### Computed defect formation energy and maximum shift of a host atom across point defects in crystals that contain oxygen

For 10 point defects in crystals that contain oxygen, defect formation energy and maximum shift of a host atom were calculated with MACE at the MACE-MPA-0 level, and the results are collected below.

```
crystal    crystal structure                                               defect  defect formation energy (eV)  max. shift of a host atom (Å)
AlCuO2              P6_3/mmc                  Cu-on-Al antisite, cell of 32 atoms                         6.423                          0.094
TiSiO4                 F-43m                          O vacancy, cell of 23 atoms                         5.937                          0.259
MgZnO2                   R3m  O vacancy (next to 3 Mg and 1 Zn), cell of 27 atoms                         5.891                          0.361
ScNbO4                Pmc2_1            O vacancy (site 4 of 4), cell of 23 atoms                         4.422                          0.286
ScGaIn2O6                 R3                    In interstitial, cell of 41 atoms                         4.350                          0.583
HfZn4SiO8                I-4                    Si interstitial, cell of 29 atoms                         2.333                          1.177
In4Te3O3                  Cm           In vacancy (site 3 of 4), cell of 29 atoms                         1.574                          1.000
Sc2GaInO6              P-3m1                    Ga interstitial, cell of 31 atoms                         0.850                          1.136
Gd2O3                  P-3m1                     H interstitial, cell of 31 atoms                         0.419                          0.180
IrRuO4               P-42_1m                  Ru-on-Ir antisite, cell of 24 atoms                        -0.748                          0.016
```

As far as this table goes, knowing the maximum shift of a host atom says little about the defect formation energy. For maximum shift of a host atom, the range runs from 0.016 Å for the Ru-on-Ir antisite in IrRuO4 up to 1.177 Å for the Si interstitial in HfZn4SiO8.

Defect energies are given for neutral defects, with atoms exchanged with the pure elements.